## Crystals that contain aluminium and their calculated transverse speed of sound, estimated Vickers hardness and longitudinal speed of sound

Calculations with VASP 6.6.1 at the PBE level yielded the transverse speed of sound, estimated Vickers hardness and longitudinal speed of sound reported below for 9 crystals that contain aluminium.

```
crystal     structure  transverse speed of sound (km/s)  estimated Vickers hardness (GPa)  longitudinal speed of sound (km/s)
Al3PN2           Imm2                             5.292                              12.3                                 9.2
Al4P3N          P-43m                             4.733                               8.5                                 8.3
Al2GaInN4          Pm                             4.289                              14.0                                 7.6
AlIn3N4          P3m1                             3.155                               9.1                                 6.0
AlGaInAsP2       Pmm2                             3.086                               5.9                                 5.4
Al3SbAs2         Imm2                             3.050                               5.3                                 5.3
AlBSb2            R3m                             2.872                               6.0                                 4.9
AlGaSbP            Pm                             2.867                               5.1                                 5.0
AlGa3InSb5        R3m                             2.230                               3.8                                 3.9
```

The transverse speed of sound is highest for Al3PN2 (5.292 km/s) and lowest for AlGa3InSb5 (2.230 km/s). The transverse speed of sound and the longitudinal speed of sound tend to increase together, so that crystals whose transverse speed of sound is higher mostly show a higher longitudinal speed of sound. Not all pairs follow the trend. For AlBSb2, the transverse speed of sound is higher than for AlGaSbP (2.872 km/s against 2.867 km/s), while the longitudinal speed of sound of AlBSb2 (4.9 km/s) is lower than that of AlGaSbP (5.0 km/s). For the 4 crystals that contain nitrogen, the mean transverse speed of sound amounts to 4.367 km/s, whereas the other crystals have a mean of 2.821 km/s. It should be kept in mind that calculations of this kind leave open whether every one of these crystals can be made, as some exist only on paper.